We ran MACE-MPA-0 calculations in MACE 0.3.16 on 6 crystals that contain scandium and collected their volume per atom and transverse speed of sound in the table below.

```
crystal         structure  volume per atom (Å³)  transverse speed of sound (km/s)
CsScWMoO8            P3m1                21.685                             2.084
ScZrAl               P3m1                20.713                             3.453
YSc3Ga2N6              Cm                13.877                             3.130
Sc2GaIn3Cu6O12      P-31m                13.451                             2.696
ScInO3                R3c                12.625                             3.614
ScAl2BiO6          P4/mmm                10.368                             4.013
```

No crystal in the table has a transverse speed of sound above that of ScAl2BiO6 (4.013 km/s) or below that of CsScWMoO8 (2.084 km/s). Crystals with a higher transverse speed of sound tend to have a smaller volume per atom, though this is a tendency and not a strict rule. An exception to watch for is ScZrAl. Its transverse speed of sound of 3.453 km/s is above the 2.696 km/s of Sc2GaIn3Cu6O12, and still its volume per atom (20.713 Å³) is larger than that of Sc2GaIn3Cu6O12 (13.451 Å³).